### Computed shear modulus, Fermi velocity, mean nearest-neighbour distance and formation energy in crystals that contain hafnium

Shown below are 12 crystals that contain hafnium with their shear modulus, Fermi velocity, mean nearest-neighbour distance and formation energy. All values were calculated with r2SCAN using the unnamed plane-wave code.

| crystal | shear modulus (GPa) | mean Fermi velocity (×10⁵ m/s) | mean nearest-neighbour distance (Å) | formation energy (eV/atom) |
|---|---|---|---|---|
| HfWN (P3m1) | 134.8 | 6.5 | 2.167 | -0.7196 |
| HfWC (P3m1) | 129.3 | 2.4 | 2.185 | -0.4874 |
| HfN (rock salt) | 165.2 | 11.1 | 2.263 | -1.8803 |
| HfVB2 (P4/mmm) | 119.1 | 6.6 | 2.273 | -0.3401 |
| Hf2CN (P4/mmm) | 203.0 | 9.5 | 2.291 | -1.5850 |
| ZrHfCO (P4/mmm) | 135.0 | 7.8 | 2.293 | -1.8091 |
| HfTiB2 (P4/mmm) | 88.6 | 6.5 | 2.340 | -0.3800 |
| HfTiAsC (P4/mmm) | 108.0 | 5.7 | 2.402 | -0.4876 |
| HfWSi (P3m1) | 33.6 | 3.4 | 2.544 | 0.0654 |
| HfNbGe2 (P4/mmm) | 61.3 | 4.5 | 2.661 | -0.3994 |
| ZrHfSiGe (P4/mmm) | 53.5 | 4.5 | 2.703 | -0.7238 |
| HfZn3 (Fm-3m) | 33.1 | 6.2 | 2.732 | -0.0821 |

On the whole, the crystals whose shear modulus is higher are those whose mean nearest-neighbour distance is smaller. The trend does not hold everywhere. Compared with HfWN, Hf2CN has a higher shear modulus (203.0 GPa against 134.8 GPa), but its mean nearest-neighbour distance is larger (2.291 Å against 2.167 Å). Taking the 3 crystals that contain nitrogen as a group, their mean shear modulus is 167.7 GPa. The remaining crystals average 84.6 GPa. The shear modulus ranges from 33.1 GPa for HfZn3 to 203.0 GPa for Hf2CN.